So what we're looking at is volume per atom, formation energy and maximum zone-centre phonon frequency without LO shift for 8 crystals that contain hafnium, all calculated with PET-OMAD-S in UPET.

```
crystal	structure	volume per atom (Å³)	formation energy (eV/atom)	max. phonon at Γ, no LO shift (cm⁻¹)
Hf2Ru5N7	C2/m	9.948	-0.22	589.7
Hf3C2N	Immm	11.954	-1.40	641.2
ZrHfC2	R-3m	12.485	-0.97	674.2
HfSi5Ge5C	Cm	19.968	0.06	703.6
Hf3Ta2	P3m1	19.997	0.17	156.0
HfTiSe4	P-4m2	21.917	-0.88	240.8
HfSi5Ge6	P-4m2	22.197	0.12	395.4
Hf3Ge5Sn2	R3m	27.810	0.29	225.2
```

A crystal with a higher formation energy here usually also has a larger volume per atom, though it isn't a strict rule. If you compare Hf2Ru5N7 with ZrHfC2, it goes against the trend. Hf2Ru5N7 has the higher formation energy (-0.22 eV/atom against -0.97 eV/atom), and still its volume per atom (9.948 Å³) is smaller than that of ZrHfC2 (12.485 Å³). The volume per atom spans from 9.948 Å³ for Hf2Ru5N7 up to 27.810 Å³ for Hf3Ge5Sn2.